Calculated density, mean nearest-neighbour distance and effective electron mass for crystals that contain nitrogen

What follows are calculated density, mean nearest-neighbour distance and effective electron mass for 7 crystals that contain nitrogen. I did the calculations in GPAW at the PBEsol level. Calculations of this kind do not tell us whether all of these crystals can actually be made, and some of them exist only on paper.

| crystal | structure | density (g/cm³) | mean nearest-neighbour distance (Å) | electron mass (mₑ) |
|---|---|---|---|---|
| Y2C3N6 | C2/m | 3.629 | 1.42 | 0.780 |
| AlB2N3 | Cmc2_1 | 3.490 | 1.63 | 0.458 |
| YSc2InN4 | I4/mmm | 5.882 | 2.30 | 0.305 |
| Ge2SiN4 | Cc | 5.021 | 1.79 | 0.294 |
| Ge2PNO | Cc | 4.160 | 1.91 | 0.261 |
| Si2PbN4 | Cc | 6.407 | 1.78 | 0.250 |
| Zn2SiSnN4 | Pc | 5.889 | 1.88 | 0.188 |

There is a loose tendency for crystals with a larger effective electron mass to have a lower density. Compare YSc2InN4 with Ge2PNO. The effective electron mass of YSc2InN4 is 0.305 mₑ, that of Ge2PNO 0.261 mₑ, but the density of YSc2InN4, 5.882 g/cm³, is higher than that of Ge2PNO, 4.160 g/cm³. For the 3 crystals that contain silicon I get a mean effective electron mass of 0.244 mₑ, against 0.451 mₑ for all the others. The spread in effective electron mass is set by Y2C3N6, at 0.780 mₑ, and Zn2SiSnN4, at 0.188 mₑ.